**Table of formation energy, density and volume per atom for crystals that contain niobium**

This table holds calculated formation energy, density and volume per atom for 15 crystals that contain niobium. I ran the calculations in MACE at the MACE-MPA-0 level. I did not calculate the mean atomic mass. It follows directly from the formula of each crystal.

```
crystal             formation energy (eV/atom)  density (g/cm³)  volume per atom (Å³)  mean atomic mass (u)
Nb2AsPO10 (P-4m2)                      −2.3072             4.02                13.336                  32.3
TaNb3O10 (P1)                          −2.7940             5.78                12.714                  44.3
Ti5NbN6 (C2/m)                         −1.6480             5.90                 9.756                  34.7
ErNbO4 (I-4m2)                         −3.2244             5.98                15.012                  54.0
BaNaHfNbO6 (F-43m)                     −3.0419             6.29                13.941                  52.8
NbV2BC2 (P3m1)                         −0.4512             6.32                10.048                  38.3
Nb3SiC2N2 (P-6m2)                      −0.3604             6.75                11.034                  44.9
TiNbN2 (R-3m)                          −1.3882             6.87                10.207                  42.2
HfNbGe2O8 (P-4m2)                      −2.3181             7.03                10.726                  45.4
NbMnGe4 (C2/m)                         −0.1000             7.64                15.889                  73.1
NbAlPb2O6 (Pmm2)                       −2.2370             8.04                13.010                  63.0
ZrHfNb2N4 (P3m1)                       −1.4345             9.39                11.307                  63.9
TaNbWP3 (P3m1)                         −0.7617            10.13                15.037                  91.8
TaNbCo2Ru2 (Imm2)                      −0.1535            11.64                14.115                  99.0
NbAu3 (Fm-3m)                          −0.0016            15.80                17.965                 171.0
```

In most pairs of crystals, the one with the higher density also has the higher formation energy. The tendency does not hold for NbAlPb2O6 and NbV2BC2. The density of NbAlPb2O6 is higher (8.04 g/cm³ against 6.32 g/cm³), but its formation energy (−2.2370 eV/atom) is lower than that of NbV2BC2 (−0.4512 eV/atom). The tendency likewise fails for ZrHfNb2N4 and Nb3SiC2N2. With 9.39 g/cm³, ZrHfNb2N4 has the higher density of the two (Nb3SiC2N2: 6.75 g/cm³), and still its formation energy of −1.4345 eV/atom is lower than the −0.3604 eV/atom of Nb3SiC2N2. The 6 crystals that contain oxygen have a mean formation energy of −2.6538 eV/atom, the others one of −0.6999 eV/atom. The formation energy of Ti5NbN6 is −1.6480 eV/atom and that of ErNbO4 is −3.2244 eV/atom, although the density of the two hardly differs (5.90 g/cm³ and 5.98 g/cm³).